For 8 films that contain zirconium, we calculated the density of states near the Fermi level and work function with optB88-vdW, using SIESTA. The results are collected in the table. The crystal structures were relaxed beforehand with PBE, a different method from the one used for these calculations.

| crystal | crystal structure | film | DOS within 0.2 eV of the Fermi level (states/eV per atom) | work function (eV) |
|---|---|---|---|---|
| ZrInCuBi(100) | P4/nmm | 6.3 Å | 0.630 | 4.0 |
| ZrP2(010) | Pnma | 3.5 Å | 0.395 | 4.4 |
| ZrSiGe(010) | Fdd2 | 4.6 Å | 0.733 | 3.8 |
| ZrTe(100) | Pnma | 11.1 Å | 0.808 | 4.6 |
| ZrNbZn2(010) | Amm2 | 6.3 Å | 1.113 | 3.2 |
| LiZrTa(10-10) | P6_3/mmc | 4.1 Å | 1.212 | 2.6 |
| ZrTiSi4(010) | P2_1/m | 7.3 Å | 0.448 | 4.3 |
| Zr3CN2(010) | Immm | 4.6 Å | 0.422 | 2.5 |

In this table, the work function and the density of states near the Fermi level show no clear relation. With 1.212 states/eV per atom, the density of states near the Fermi level of LiZrTa(10-10) is the highest in this table. The density of states near the Fermi level of ZrP2(010), 0.395 states/eV per atom, is the lowest.